For 11 crystals of space group P3m1 that contain silicon, the shear modulus, density and transverse speed of sound were obtained from PET-OMat-S calculations carried out in UPET, and the results are compiled below.

```
crystal      shear modulus (GPa)  density (g/cm³)  transverse speed of sound (km/s)
Ni2AuPtSi2                  42.7            10.99                             1.970
TiCo6Si3Pb3                 37.9             9.60                             1.988
HfWSi                       49.6            12.02                             2.032
NiPd2PtSi2                  49.4             9.91                             2.232
Si2Ge3Pb                    28.6             5.26                             2.345
CoIrRuSi6                   41.2             6.58                             2.515
CoPdRuSi6                   40.5             5.45                             2.730
Li18Ga5Si3                  19.7             2.26                             2.955
Si5Ge7                      51.2             4.03                             3.565
Si12Sn3C                    44.4             3.46                             3.583
TaSi5C6                    129.4             4.90                             5.173
```

As a general tendency, crystals whose transverse speed of sound is higher have a lower density. This tendency is not followed by TaSi5C6 and Li18Ga5Si3. Although the transverse speed of sound of TaSi5C6 is higher (5.173 km/s against 2.955 km/s), its density of 4.90 g/cm³ is higher than the 2.26 g/cm³ of Li18Ga5Si3.